**Table of density of states at the Fermi level and maximum atomic spin moment for films that contain iron**

Below are density of states at the Fermi level and maximum atomic spin moment for 6 films that contain iron. All numbers come from PBE calculations run in the unnamed code.

```
crystal        crystal structure                     film  DOS at the Fermi level (states/eV per atom)  max. spin moment of an atom (μB)
FeCo(110)              CsCl type                   16.1 Å                                        0.600                             2.903
Fe3Co2Pt(010)               Cmmm                   11.7 Å                                        0.823                             3.069
TiFe2Co3(110)                  –  12 Å, Ti at the surface                                        0.627                             2.824
FeO(101)                P4_2/mmc                    4.9 Å                                        0.558                             2.867
MnFe2Co3(110)                  –  12 Å, Mn at the surface                                        0.573                             3.296
Fe2Co3Ru(110)                  –  12 Å, Ru at the surface                                        0.780                             2.846
```

Between FeO(101) (0.558 states/eV per atom) and Fe3Co2Pt(010) (0.823 states/eV per atom) lies the whole spread of density of states at the Fermi level in this table. Here the density of states at the Fermi level gives no useful hint about the maximum atomic spin moment.